Crystals that contain hafnium, maximum zone-centre phonon frequency without LO shift, Debye temperature and longitudinal speed of sound

This table holds calculated maximum zone-centre phonon frequency without LO shift, Debye temperature and longitudinal speed of sound for 13 crystals that contain hafnium. The method was PET-OMAD-S, and the program was UPET 0.3.1.

```json
[
  {"crystal": "HfGeTe", "structure": "P4/nmm", "max. phonon at Γ, no LO shift (cm⁻¹)": 197.21, "elastic Debye temperature (K)": 286.0, "longitudinal speed of sound (km/s)": 4.157},
  {"crystal": "Hf3Si5C8", "structure": "P-4", "max. phonon at Γ, no LO shift (cm⁻¹)": 787.58, "elastic Debye temperature (K)": 457.4, "longitudinal speed of sound (km/s)": 6.412},
  {"crystal": "HfTi3CN3", "structure": "Pm-3m", "max. phonon at Γ, no LO shift (cm⁻¹)": 613.48, "elastic Debye temperature (K)": 710.6, "longitudinal speed of sound (km/s)": 7.816},
  {"crystal": "ZrHf3N4", "structure": "P4/mmm", "max. phonon at Γ, no LO shift (cm⁻¹)": 533.36, "elastic Debye temperature (K)": 514.1, "longitudinal speed of sound (km/s)": 6.128},
  {"crystal": "HfTiWSi6", "structure": "P2", "max. phonon at Γ, no LO shift (cm⁻¹)": 396.64, "elastic Debye temperature (K)": 530.2, "longitudinal speed of sound (km/s)": 6.467},
  {"crystal": "Hf2SiGe", "structure": "Pmmm", "max. phonon at Γ, no LO shift (cm⁻¹)": 320.38, "elastic Debye temperature (K)": 247.1, "longitudinal speed of sound (km/s)": 4.064},
  {"crystal": "HfPdWSi", "structure": "Pmmm", "max. phonon at Γ, no LO shift (cm⁻¹)": 298.67, "elastic Debye temperature (K)": 329.7, "longitudinal speed of sound (km/s)": 4.779},
  {"crystal": "Hf2TiCN2", "structure": "P3m1", "max. phonon at Γ, no LO shift (cm⁻¹)": 634.32, "elastic Debye temperature (K)": 574.0, "longitudinal speed of sound (km/s)": 6.460},
  {"crystal": "HfTaMo2", "structure": "P4/mmm", "max. phonon at Γ, no LO shift (cm⁻¹)": 207.14, "elastic Debye temperature (K)": 220.7, "longitudinal speed of sound (km/s)": 4.065},
  {"crystal": "HfSi2C3", "structure": "Cmc2_1", "max. phonon at Γ, no LO shift (cm⁻¹)": 825.74, "elastic Debye temperature (K)": 546.6, "longitudinal speed of sound (km/s)": 6.994},
  {"crystal": "Zr3HfSi8", "structure": "Amm2", "max. phonon at Γ, no LO shift (cm⁻¹)": 438.03, "elastic Debye temperature (K)": 522.0, "longitudinal speed of sound (km/s)": 6.601},
  {"crystal": "HfWO4", "structure": "P2_1", "max. phonon at Γ, no LO shift (cm⁻¹)": 740.96, "elastic Debye temperature (K)": 469.7, "longitudinal speed of sound (km/s)": 5.944},
  {"crystal": "Hf2TiNb3N6", "structure": "P3m1", "max. phonon at Γ, no LO shift (cm⁻¹)": 598.09, "elastic Debye temperature (K)": 583.5, "longitudinal speed of sound (km/s)": 6.907}
]
```

Crystals with a higher Debye temperature mostly have a higher longitudinal speed of sound as well. Hf2TiCN2 and Zr3HfSi8 go against this tendency. The Debye temperature of Hf2TiCN2 is 574.0 K and that of Zr3HfSi8 is 522.0 K, but the longitudinal speed of sound of Hf2TiCN2, 6.460 km/s, is lower than that of Zr3HfSi8, 6.601 km/s. Not all of these crystals are necessarily possible to make, which these calculations cannot show, and some exist only on paper.